I have now computed distance to the site's neighbours, maximum gap near the Fermi level and change in volume per atom for 10 point defects in crystals that contain nitrogen with PBE, running Quantum ESPRESSO, and the results are collected in the following table.

\begin{tabular}{lrrrrr}
\hline
crystal & crystal structure & defect & mean distance to neighbours (Å) & max. gap near the Fermi level (eV) & change in volume (\%) \\
\hline
Al3GaP2N2 & Pm & Sb-doped, cell of 32 atoms & 2.542 & 0.217 & 2.39 \\
Sc3In2N5 & C2/m & O-doped, cell of 30 atoms & 2.362 & 1.210 & 0.04 \\
Al2InN3 & P3m1 & Cd-doped, cell of 36 atoms & 2.264 & 1.025 & 1.76 \\
Sc5Al2N7 & R-3m & 14.3\% O & 2.263 & 0.627 & 0.17 \\
Sc2AlInN4 & P2/m & Sn-doped, cell of 32 atoms & 2.216 & 1.456 & -0.45 \\
HfAlN2F & P-6m2 & 25\% Zn & 2.107 & 1.703 & 1.94 \\
Mg2SiGeN4 & Pc & O-doped, cell of 32 atoms & 2.042 & 2.649 & 1.36 \\
Ga3AlN4 & P3m1 & C-doped, cell of 32 atoms & 1.976 & 1.819 & 0.91 \\
Si2GeN4 & I-42d & C-doped, cell of 28 atoms & 1.862 & 1.460 & 1.15 \\
NaNO3 & R32 & P-doped, cell of 45 atoms & 1.494 & 2.873 & 1.69 \\
\hline
\end{tabular}

Broadly, a crystal with a larger maximum gap near the Fermi level has a smaller distance to the site's neighbours in these results. The trend fails for O-doped Sc3In2N5 and Sc5Al2N7 with 14.3% O. O-doped Sc3In2N5 leads in maximum gap near the Fermi level, 1.210 eV to 0.627 eV, and yet its distance to the site's neighbours of 2.362 Å is larger than the 2.263 Å of Sc5Al2N7 with 14.3% O. The 6 crystals that contain aluminium have a mean distance to the site's neighbours of 2.228 Å, while the others average 1.940 Å.